## Table of Young's modulus, formation energy and bulk modulus for crystals that contain selenium

VASP was used to calculate Young's modulus, formation energy and bulk modulus at the PBE+D3(BJ) level for 17 crystals that contain selenium, and the table reports the values obtained. The column for mean atomic mass is derived from the composition alone.

```
crystal    structure  Young's modulus (GPa)  formation energy (eV/atom)  bulk modulus (GPa)  mean atomic mass (u)
SeS2              C2                     29                       −0.05               18.45                    48
NbSeSBr2          Cm                     39                       −0.95               25.93                    73
TeSe11            C2                     46                        0.00               28.53                    83
GaInSe2           Pm                     43                       −0.49               28.73                    86
Al4Te2SeS       P3m1                     44                       −0.48               29.29                    59
Al4Se3S           Pm                     47                       −0.72               31.10                    47
Ga4Se3S           Pm                     49                       −0.59               31.92                    68
Ga2SeS        P6_3mc                     50                       −0.63               32.22                    63
InSe            C2/m                     47                       −0.48               33.29                    97
Hf3Se5S         P31m                     65                       −1.40               36.22                   107
ZrHf2Se5S         Cm                     65                       −1.40               36.49                    97
ZrHfSe3S        P3m1                     65                       −1.42               37.34                    90
ZrHf2SeS5         Cm                     67                       −1.63               38.92                    76
BiSe           P-3m1                     56                       −0.33               41.96                   144
ReTeSe         P-3m1                     56                        0.07               43.36                   131
TaNbW2Se8      P-6m2                     88                       −0.68               54.71                   106
HfSe2         P2_1/c                     96                       −1.23               64.01                   112
```

In general, where the bulk modulus is higher, the Young's modulus is higher too. BiSe and Hf3Se5S deviate from this tendency. BiSe has the higher bulk modulus of the two (41.96 GPa against 36.22 GPa), yet its Young's modulus is lower than that of Hf3Se5S (56 GPa against 65 GPa). Of all entries, HfSe2 has the highest bulk modulus, 64.01 GPa, and SeS2 the lowest, 18.45 GPa.